The table below lists ionisation energy, electron affinity and minimum direct gap for 12 films with (001) faces, calculated with r2SCAN in VASP.

| crystal | crystal structure | film | ionisation energy (eV) | electron affinity (eV) | minimum direct gap (eV) |
|---|---|---|---|---|---|
| Ta2O5(001) | C2/c | 8.0 Å | 8.68 | 5.255 | 3.47 |
| ZnWO4(001) | P2/c | 12.3 Å | 8.04 | 4.951 | 3.32 |
| Si(001) | Ia-3 | 13.3 Å, H-capped | 4.38 | 4.097 | 0.28 |
| CsI3(001) | Pnma | 5.2 Å | 6.27 | 3.921 | 2.38 |
| LaAs(001) | rock salt | 9.3 Å | 3.79 | 3.644 | 0.15 |
| Si3Sn(001) | Cmcm | 6.0 Å, H-capped | 4.94 | 3.264 | 1.68 |
| CaI2(001) | Pnnm | 9.1 Å | 6.52 | 2.152 | 4.38 |
| BaSe(001) | rock salt | 16.7 Å | 4.45 | 2.122 | 2.32 |
| Li4PH(001) | I4_1/a | 6.0 Å | 3.49 | 1.520 | 2.01 |
| Li4HN(001) | I4_1/a | 4.9 Å | 2.55 | 1.204 | 1.36 |
| NaBF4(001) | Cmcm | 10.3 Å | 9.78 | 0.894 | 9.17 |
| BaO(001) | rock salt | 8.2 Å | 3.19 | 0.767 | 2.56 |

Ionisation energy tends to follow minimum direct gap: the entries with a larger minimum direct gap mostly show a higher ionisation energy. Compare BaO(001) with Si3Sn(001): minimum direct gap 2.56 eV against 1.68 eV, so BaO(001) has the larger minimum direct gap. Its ionisation energy, 3.19 eV, is still lower than the 4.94 eV of Si3Sn(001). Of all entries, NaBF4(001) has the largest minimum direct gap, at 9.17 eV. LaAs(001) has the smallest, at 0.15 eV.